## The density and minimum direct gap of crystals that contain lead

The table lists the density and minimum direct gap of 16 crystals that contain lead. All values were calculated with PBEsol in VASP.

| crystal | structure | density (g/cm³) | minimum direct gap (eV) |
|---|---|---|---|
| Rb2SnPbI6 | P4/mmm | 4.405 | 0.559 |
| Hg3PbTe4 | Cm | 7.979 | 0.678 |
| MgSn2PbO6 | P4/mmm | 7.164 | 2.628 |
| SrPb3Se2S2 | R-3m | 7.036 | 0.697 |
| MgZr2PbO6 | Pmm2 | 5.957 | 3.192 |
| HfFe2PbO6 | R3 | 8.429 | 0.839 |
| MgPb2SeS2 | Imm2 | 6.686 | 1.018 |
| Na6WPbO8 | P2 | 5.390 | 1.789 |
| ZrHf2Pb3O9 | Amm2 | 9.466 | 2.805 |
| Pb3Te2Se | C2/m | 8.340 | 0.475 |
| Ba2TiPbO6 | Pmm2 | 7.281 | 0.893 |
| YbPbSe2 | R-3m | 8.412 | 1.138 |
| Cs2Pb2Br5Cl | Fmm2 | 4.839 | 1.685 |
| SiPbB2O6 | R-3 | 5.651 | 4.691 |
| HgPbSe2 | P3m1 | 7.042 | 0.550 |
| SrSn2PbO6 | P4/mmm | 7.738 | 2.274 |

In this table, the density and the minimum direct gap show no clear relation. The minimum direct gap ranges from 0.475 eV for Pb3Te2Se to 4.691 eV for SiPbB2O6.

If only the 8 crystals that contain oxygen are counted, the mean minimum direct gap is 2.389 eV. The other crystals give a mean of 0.850 eV. For MgSn2PbO6 and HgPbSe2, the density is nearly the same, 7.164 g/cm³ against 7.042 g/cm³. The minimum direct gap differs clearly, 2.628 eV against 0.550 eV.